# Calculated defect formation energy, maximum shift of a host atom and outward shift of the neighbours of point defects in crystals that contain tungsten

For 12 point defects in crystals that contain tungsten, the defect formation energy, maximum shift of a host atom and outward shift of the neighbours given below were calculated with rev-vdW-DF2 in VASP.

```
crystal    crystal structure                                             defect  defect formation energy (eV)  max. shift of a host atom (Å)  mean outward shift of neighbours (Å)
TaWSe3S                 P3m1                        S vacancy, cell of 23 atoms                          3.34                           0.37                                  0.20
WMoSe2S2               P-6m2                Se-on-Mo antisite, cell of 24 atoms                          5.40                           0.23                                  0.15
NbWSe3S                 P3m1         Se vacancy (site 1 of 3), cell of 23 atoms                          2.23                           0.37                                  0.15
W3MoSe8                P-6m2   Se-on-W antisite (site 2 of 2), cell of 36 atoms                          4.60                           0.19                                  0.14
WMo3Se8                 Pmm2  Se-on-Mo antisite (site 1 of 3), cell of 24 atoms                          5.04                           0.18                                  0.11
WMoSe3S                 P3m1                  S-on-W antisite, cell of 24 atoms                          4.45                           0.23                                  0.04
W2TeSe3                 P3m1  Se-on-Te antisite (site 1 of 2), cell of 36 atoms                         -0.90                           0.05                                 -0.04
W2Se3S                  P3m1   W-on-Se antisite (site 3 of 3), cell of 24 atoms                          5.85                           0.09                                 -0.09
W2TeS3                  P3m1                 W-on-Te antisite, cell of 24 atoms                          4.18                           0.14                                 -0.10
NbW3Se8                 Pmm2         Se vacancy (site 4 of 4), cell of 23 atoms                          2.82                           0.23                                 -0.17
NbWTe2Se2               P3m1   W-on-Te antisite (next to 3 W), cell of 24 atoms                          4.30                           0.22                                 -0.21
W2Mo2Te7S                 Pm         W vacancy (10-fold site), cell of 23 atoms                          2.68                           0.43                                 -0.42
```

The outward shift of the neighbours ranges from -0.42 Å for the W vacancy in W2Mo2Te7S to 0.20 Å for the S vacancy in TaWSe3S. Ranked by outward shift of the neighbours, the crystals show no orderly sequence in defect formation energy. Crystals that contain tellurium, 4 in number, average -0.19 Å in outward shift of the neighbours, while the remainder average 0.07 Å.

Energies are for neutral defects, with the pure elements as the source and sink of exchanged atoms.